## Computed density and mean nearest-neighbour distance for crystals that contain iridium

Below are the density and mean nearest-neighbour distance of 15 crystals that contain iridium. All values were calculated with SevenNet-l3i5 in SevenNet.

| crystal | structure | density (g/cm³) | mean nearest-neighbour distance (Å) |
|---|---|---|---|
| NbIrRu2O8 | Cmm2 | 7.60 | 1.99 |
| Sr2MgIrO6 | Fm-3m | 6.40 | 2.13 |
| Ni2PtIrSi4 | Pm | 9.38 | 2.36 |
| NiIr5Si3Ge3 | Imm2 | 12.17 | 2.41 |
| AlNiPtIr | R3m | 14.07 | 2.48 |
| Co8CuAg2Ir | Pm | 10.30 | 2.49 |
| Co3Ir | P-6m2 | 12.57 | 2.52 |
| NiIr | Cmmm | 16.18 | 2.52 |
| CoIr | P-3m1 | 16.04 | 2.54 |
| Co2PtIr2Ru | Pm | 16.23 | 2.59 |
| LaIr3Si2 | P6/mmm | 12.52 | 2.60 |
| IrSi | CsCl type | 13.47 | 2.60 |
| Ce2FeIrSi2 | P-4m2 | 8.41 | 2.63 |
| CuAg2Ir9 | Pm | 18.65 | 2.67 |
| NiIr11 | P-6m2 | 20.94 | 2.70 |

On the whole, the mean nearest-neighbour distance rose with the density, though not in every case. A counterexample was AlNiPtIr compared with Ce2FeIrSi2. Its density of 14.07 g/cm³ exceeded the 8.41 g/cm³ of Ce2FeIrSi2, but its mean nearest-neighbour distance of 2.48 Å was smaller than the 2.63 Å of Ce2FeIrSi2. NiIr11 had the largest mean nearest-neighbour distance, 2.70 Å, and NbIrRu2O8 the smallest, 1.99 Å.